## Computed maximum shift of a host atom, outward shift of the neighbours and maximum gap near the Fermi level: point defects in crystals that contain magnesium

The table lists maximum shift of a host atom, outward shift of the neighbours and maximum gap near the Fermi level for 11 point defects in crystals that contain magnesium, calculated with r2SCAN in VASP.

```json
[
  {"crystal": "MgIn2O4", "crystal structure": "spinel", "defect": "In vacancy, cell of 27 atoms", "max. shift of a host atom (Å)": 0.247, "mean outward shift of neighbours (Å)": 0.21, "max. gap near the Fermi level (eV)": 1.8},
  {"crystal": "MgZn2CdO4", "crystal structure": "R3m", "defect": "Cd-on-Mg antisite, cell of 32 atoms", "max. shift of a host atom (Å)": 0.239, "mean outward shift of neighbours (Å)": 0.18, "max. gap near the Fermi level (eV)": 0.7},
  {"crystal": "Mg4SiSnO8", "crystal structure": "F-43m", "defect": "Sn-on-Mg antisite, cell of 28 atoms", "max. shift of a host atom (Å)": 0.469, "mean outward shift of neighbours (Å)": 0.16, "max. gap near the Fermi level (eV)": 1.8},
  {"crystal": "Mg2Al3GaO8", "crystal structure": "Cm", "defect": "Ga-on-Al antisite (site 2 of 3), cell of 28 atoms", "max. shift of a host atom (Å)": 0.068, "mean outward shift of neighbours (Å)": 0.06, "max. gap near the Fermi level (eV)": 4.0},
  {"crystal": "Mg8SiGe3", "crystal structure": "Pm-3m", "defect": "Mg vacancy, cell of 23 atoms", "max. shift of a host atom (Å)": 0.137, "mean outward shift of neighbours (Å)": 0.04, "max. gap near the Fermi level (eV)": 0.5},
  {"crystal": "Mg2SnS3", "crystal structure": "Immm", "defect": "S vacancy (site 1 of 2), cell of 29 atoms", "max. shift of a host atom (Å)": 0.407, "mean outward shift of neighbours (Å)": 0.03, "max. gap near the Fermi level (eV)": 0.7},
  {"crystal": "Mg2ZnO3", "crystal structure": "P-3m1", "defect": "O vacancy (next to 6 Mg), cell of 23 atoms", "max. shift of a host atom (Å)": 0.014, "mean outward shift of neighbours (Å)": 0.01, "max. gap near the Fermi level (eV)": 1.5},
  {"crystal": "MgSc2S4", "crystal structure": "spinel", "defect": "Sc-on-Mg antisite, cell of 28 atoms", "max. shift of a host atom (Å)": 0.046, "mean outward shift of neighbours (Å)": 0.00, "max. gap near the Fermi level (eV)": 2.1},
  {"crystal": "MgZn3CdSe5", "crystal structure": "Imm2", "defect": "Se vacancy (site 5 of 5), cell of 29 atoms", "max. shift of a host atom (Å)": 0.800, "mean outward shift of neighbours (Å)": -0.06, "max. gap near the Fermi level (eV)": 1.8},
  {"crystal": "Mg2SeS", "crystal structure": "R3m", "defect": "S vacancy (site 2 of 2), cell of 31 atoms", "max. shift of a host atom (Å)": 0.263, "mean outward shift of neighbours (Å)": -0.14, "max. gap near the Fermi level (eV)": 1.8},
  {"crystal": "MgZnCd2O4", "crystal structure": "Pm", "defect": "Zn-on-Cd antisite (site 1 of 2), cell of 32 atoms", "max. shift of a host atom (Å)": 0.228, "mean outward shift of neighbours (Å)": -0.19, "max. gap near the Fermi level (eV)": 1.0}
]
```

With 0.21 Å, the In vacancy in MgIn2O4 tops the table in outward shift of the neighbours. At the bottom is the Zn-on-Cd antisite in MgZnCd2O4, with -0.19 Å. Sorting by the outward shift of the neighbours gives no clear trend in the maximum gap near the Fermi level.